The table lists the defect formation energy and density of states near the Fermi level of 9 point defects in crystals that contain potassium. All values were calculated with PBEsol in GPAW 26.7.0.

```
crystal    crystal structure                                                defect  defect formation energy (eV)  DOS within 0.4 eV of the Fermi level (states/eV per atom)
KBa2Nb3O9              P-3m1             O vacancy (site 1 of 2), cell of 29 atoms                          6.48                                                      0.304
KCu4Se3               P4/mmm                      N interstitial, cell of 33 atoms                          2.03                                                      0.387
KAgMo2C2               P-6m2                          Ag vacancy, cell of 23 atoms                          1.64                                                      0.697
KFe2As2               I4/mmm                           K vacancy, cell of 24 atoms                          1.56                                                      0.809
KCu4S3                P4/mmm                      S interstitial, cell of 33 atoms                          1.47                                                      0.434
KMnAs                 P4/nmm                   As-on-Mn antisite, cell of 24 atoms                          1.45                                                      0.282
KIn9Ni2               P6/mmm  In vacancy (next to 8 In and 2 Ni), cell of 23 atoms                          0.60                                                      0.349
KBaNa4                 P-6m2     Ba-on-Na antisite (site 3 of 3), cell of 36 atoms                          0.43                                                      0.798
KGa2In2               I4/mmm                   Ga-on-In antisite, cell of 25 atoms                          0.06                                                      0.312
```

There is no clear tendency linking the density of states near the Fermi level to the defect formation energy here. The range of the defect formation energy runs from 0.06 eV for the Ga-on-In antisite in KGa2In2 to 6.48 eV for the O vacancy in KBa2Nb3O9.

The defect energies use the pure elements as the source and sink of atoms. The defects themselves are neutral.